Computed Poisson's ratio, shear modulus and longitudinal speed of sound of crystals that contain platinum

The table covers 17 crystals that contain platinum. Their Poisson's ratio, shear modulus and longitudinal speed of sound were not measured but calculated, using PET-OMat-S as implemented in UPET.

```
crystal      structure  Poisson's ratio  shear modulus (GPa)  longitudinal speed of sound (km/s)
Ni3Pt5Si3Ge         Pm           0.4110                 31.9                               4.075
TiPtGe2         Pmc2_1           0.3556                 39.2                               4.304
CoNiPtSi6         I4mm           0.3697                 41.9                               5.663
MgAlPt2           P2_1           0.3527                 47.2                               4.192
ZnAgPt2         P4/mmm           0.3655                 47.2                               3.852
NiCuAuPt          Pmm2           0.3519                 56.5                               4.037
AlCuPt2           P3m1           0.3521                 56.8                               4.253
Pt2BiP3           P2_1           0.2819                 71.1                               4.734
Ni3PdPt4          P4mm           0.3462                 73.0                               4.417
MnFePt6          Fm-3m           0.3339                 76.3                               4.157
Al2NiPt           P2_1           0.2968                 77.5                               5.359
Ta8Ni3Pt          P422           0.3317                 80.7                               4.539
VPt4              I4/m           0.3425                 82.6                               4.335
CoNiPt            Imm2           0.2721                 92.2                               4.624
FeCoNiPt          Pmmm           0.2713                 96.3                               4.983
MnCoNiPt          Pmmm           0.1801                 96.6                               4.505
FeCo6Pt7          C2/m           0.2123                 97.3                               4.140
```

- The Poisson's ratio ranged from 0.1801 for MnCoNiPt to 0.4110 for Ni3Pt5Si3Ge.
- A higher Poisson's ratio tended to go with a lower shear modulus in this table.
- VPt4 and Pt2BiP3 did not fit this. The Poisson's ratio of VPt4 was higher (0.3425 against 0.2819), but its shear modulus, 82.6 GPa, was higher than the 71.1 GPa of Pt2BiP3.
- Averaged over the 5 crystals that contain cobalt, the Poisson's ratio was 0.2611. For the remaining crystals the mean was 0.3435.

These calculations did not show whether all of these crystals can be made, and some of them exist only on paper.